# Calculated surface energy and mean nearest-neighbour distance of films that contain magnesium

For 12 films that contain magnesium, the surface energy and mean nearest-neighbour distance were calculated with PET-MAD-S 1.6, using UPET. The results are given in the table below.

```
crystal           crystal structure    film  surface energy (J/m²)  mean nearest-neighbour distance (Å)
Li2Mg(100)                     Cmcm   7.3 Å                  0.589                                2.843
Mg2Sn(10-10)                  P-62m  14.6 Å                  0.557                                3.049
MgTa2O6(100)               P4_2/mnm   7.1 Å                  1.321                                1.913
CaMg2Sn2S5(100)              I4/mmm   8.0 Å                  0.415                                2.569
MgZnHgS3(11-20)                P3m1   4.0 Å                  0.290                                2.281
MgZn2CdS4(11-20)               P3m1   4.0 Å                  0.421                                2.290
MgZnTe2(11-20)                 P3m1   8.9 Å                  0.306                                2.644
MgZn(001)                      C2/m  13.8 Å                  0.877                                2.729
MgZn4SeS4(11-20)                R3m   7.7 Å                  0.521                                2.301
CaMgF4(010)                    Cmmm  10.7 Å                  0.611                                2.044
MgAl2Cu(001)                   Cmcm   7.1 Å                  1.498                                2.504
BaSrMg2(010)                     Cm   4.1 Å                  0.489                                3.339
```

The surface energy and the mean nearest-neighbour distance show no clear relation in this table. Of all crystals listed, BaSrMg2(010) has the largest mean nearest-neighbour distance (3.339 Å), while MgTa2O6(100) has the smallest (1.913 Å).